The volume per atom and bulk modulus of crystals that contain oxygen from calculation

I calculated the volume per atom and bulk modulus of 11 crystals that contain oxygen with MACE-MPA-0, using MACE, and collect the results in the table below.

| crystal | structure | volume per atom (Å³) | bulk modulus (GPa) |
|---|---|---|---|
| MgZn3Sn2O8 | R-3m | 11.9 | 151.8 |
| Sr3Ti2RuO9 | P4/mmm | 12.4 | 168.5 |
| RbSn2Sb3O12 | R-3 | 17.4 | 29.5 |
| TiTaNb2O8 | Pmmm | 11.9 | 210.1 |
| Al3In2CuO8 | Cm | 11.4 | 158.2 |
| Mg3Cu4O7 | R3m | 11.9 | 121.1 |
| HfTi2NbO8 | Pmmm | 11.7 | 203.4 |
| LuScGe2O7 | C2 | 13.2 | 139.9 |
| K2Si2Pb2O7 | P-3 | 17.4 | 41.2 |
| BaZrAl2O6 | P2_1/c | 14.3 | 114.1 |
| Ba2TiSnO6 | P4/mmm | 13.8 | 145.8 |

I observe a general tendency for the volume per atom to be smaller in crystals whose bulk modulus is higher, with some exceptions. The trend breaks down for TiTaNb2O8 relative to Al3In2CuO8. Its bulk modulus is higher, at 210.1 GPa against 158.2 GPa, but its volume per atom is larger, at 11.9 Å³ against 11.4 Å³.